### Lattice parameter a and elastic constant C11 for a set of crystals of space group P3m1

For 14 crystals of space group P3m1, the table gives the lattice parameter a and elastic constant C11. These are calculated values, obtained with GFN1-xTB in tblite.

| crystal | a (Å) | C11 (GPa) |
|---|---|---|
| Ge5Sn2C | 4.0255 | 91 |
| Al3Ga3SbAs5 | 4.0355 | 95 |
| AlIn3P3N | 4.0213 | 107 |
| Al5InP6 | 3.9841 | 115 |
| Al4GaInP6 | 3.9862 | 120 |
| SiGe2 | 4.0335 | 127 |
| W2Mo2TeS7 | 3.2182 | 190 |
| Ge5PbC6 | 3.3212 | 289 |
| HfSi3C4 | 3.2460 | 314 |
| Si7GeSnC7 | 3.2577 | 316 |
| ZrSi3C4 | 3.2597 | 324 |
| Si3PbC4 | 3.2630 | 337 |
| TiSi3C4 | 3.1553 | 356 |
| Si7SnC8 | 3.1758 | 397 |

Looking down the table, you will see that a lower elastic constant C11 mostly comes with a larger lattice parameter a, although not in every case. Compare Si3PbC4 with W2Mo2TeS7. The lattice parameter a is 3.2630 Å for Si3PbC4 and 3.2182 Å for W2Mo2TeS7, so Si3PbC4 has the larger lattice parameter a. Even so, its elastic constant C11 is higher: 337 GPa against 190 GPa. The 8 crystals that contain carbon have a mean elastic constant C11 of 303 GPa. The others average 126 GPa.